Calculations with evGW@r2SCAN in VASP give the band gaps of the 6 crystals that contain selenium shown in the table. Structural relaxation preceded the calculations and was done with HSE06+D3. The mean atomic mass is not a calculated result but follows from the chemical formula.

```
crystal  structure  band gap (eV)  mean atomic mass (u)
WSe2      P6_3/mmc           1.53                 113.9
InSe           R3m           1.55                  96.9
InSe      P6_3/mmc           1.56                  96.9
HfSe2    CdI2 type           1.57                 112.1
GaSe           R3m           2.43                  74.3
Se2C          Pbcn           5.28                  56.7
```

The band gap broadly runs against the mean atomic mass: crystals whose mean atomic mass is higher mostly have a smaller band gap. The tendency does not hold for HfSe2 and InSe (R3m): the mean atomic mass of HfSe2 is higher (112.1 u against 96.9 u), while its band gap is larger (1.57 eV against 1.55 eV). Of the crystals listed, Se2C has the largest band gap (5.28 eV) and WSe2 the smallest band gap (1.53 eV).